Computed effective hole mass, band gap and effective electron mass of crystals that contain germanium

The values in this table are effective hole mass, band gap and effective electron mass for 6 crystals that contain germanium, calculated in VASP at the optB88-vdW level. Before these calculations, the structures had been relaxed with a different method, PBE. Keep in mind that the average atomic mass is simply worked out from the formula and involves no calculation of the crystal.

```
crystal     structure  hole mass (mₑ)  band gap (eV)  electron mass (mₑ)  mean atomic mass (u)
SiGePbO6           P2             3.1           1.44                0.64                  44.9
MgGeO3           C2/m             3.0           2.69                0.35                  29.0
Ti2Ge3SnO9     P4/mmm             1.4           1.43                0.31                  38.4
SiGeO4         I4_1md             1.3           2.77                0.33                  27.5
Ti2Pt2SiGe        R3m             0.7           0.89                0.55                  97.8
SiGe              R3m             0.2           0.53                0.26                  50.4
```

In most cases, a crystal whose mean atomic mass is higher has a band gap that is smaller. An example that does not fit is SiGePbO6 against Ti2Ge3SnO9: 44.9 u against 38.4 u in mean atomic mass, but 1.44 eV against 1.43 eV in band gap, so the band gap of SiGePbO6 is larger. At the top end of the band gap column sits SiGeO4 with 2.77 eV. At the bottom end sits SiGe with 0.53 eV.